## On the outward shift of the neighbours, defect formation energy and maximum shift of a host atom of gallium vacancies

The outward shift of the neighbours, defect formation energy and maximum shift of a host atom of 10 gallium vacancies were calculated with LDA by means of VASP. The values are reported in the table below.

```json
[
  {"crystal": "Ga3InAs2N2", "crystal structure": "Amm2", "defect": "Ga vacancy (site 1 of 2), cell of 31 atoms", "mean outward shift of neighbours (Å)": 0.3, "defect formation energy (eV)": 0.5, "max. shift of a host atom (Å)": 0.429},
  {"crystal": "Ga2SbAs", "crystal structure": "P-4m2", "defect": "Ga vacancy (next to 2 As and 2 Sb), cell of 23 atoms", "mean outward shift of neighbours (Å)": -0.4, "defect formation energy (eV)": 2.4, "max. shift of a host atom (Å)": 0.571},
  {"crystal": "GaP", "crystal structure": "R-3m", "defect": "Ga vacancy, cell of 27 atoms", "mean outward shift of neighbours (Å)": 0.0, "defect formation energy (eV)": 3.0, "max. shift of a host atom (Å)": 0.480},
  {"crystal": "GaInAs2", "crystal structure": "P-4m2", "defect": "Ga vacancy, cell of 31 atoms", "mean outward shift of neighbours (Å)": -0.3, "defect formation energy (eV)": 3.2, "max. shift of a host atom (Å)": 0.313},
  {"crystal": "GaAlP2", "crystal structure": "P-4m2", "defect": "Ga vacancy, cell of 31 atoms", "mean outward shift of neighbours (Å)": -0.2, "defect formation energy (eV)": 4.4, "max. shift of a host atom (Å)": 0.197},
  {"crystal": "GaInN2", "crystal structure": "P3m1", "defect": "Ga vacancy (site 1 of 3), cell of 35 atoms", "mean outward shift of neighbours (Å)": 0.3, "defect formation energy (eV)": 7.7, "max. shift of a host atom (Å)": 0.411},
  {"crystal": "Ga3AlN4", "crystal structure": "P3m1", "defect": "Ga vacancy (site 3 of 3), cell of 31 atoms", "mean outward shift of neighbours (Å)": 0.2, "defect formation energy (eV)": 7.8, "max. shift of a host atom (Å)": 0.198},
  {"crystal": "AlGa4InN6", "crystal structure": "Cm", "defect": "Ga vacancy (site 3 of 4), cell of 35 atoms", "mean outward shift of neighbours (Å)": 0.3, "defect formation energy (eV)": 8.0, "max. shift of a host atom (Å)": 0.309},
  {"crystal": "Al2Ga3InN6", "crystal structure": "Cm", "defect": "Ga vacancy (site 1 of 3), cell of 35 atoms", "mean outward shift of neighbours (Å)": 0.2, "defect formation energy (eV)": 8.0, "max. shift of a host atom (Å)": 0.283},
  {"crystal": "GaInO3", "crystal structure": "R3c", "defect": "Ga vacancy, cell of 39 atoms", "mean outward shift of neighbours (Å)": 0.2, "defect formation energy (eV)": 9.8, "max. shift of a host atom (Å)": 0.229}
]
```

- A tendency is seen for the maximum shift of a host atom to decrease as the defect formation energy increases: crystals with a higher defect formation energy mostly show a smaller maximum shift of a host atom.
- Comparison of the Ga vacancy in AlGa4InN6 with the Ga vacancy in GaAlP2 shows a departure from this pattern. The defect formation energy of the Ga vacancy in AlGa4InN6 is higher (8.0 eV compared with 4.4 eV), whereas its maximum shift of a host atom is larger (0.309 Å compared with 0.197 Å).
- The defect formation energy ranges from 0.5 eV for the Ga vacancy in Ga3InAs2N2 to 9.8 eV for the Ga vacancy in GaInO3.

All defects are taken to be neutral. Their energies are given for atoms exchanged with the pure elements.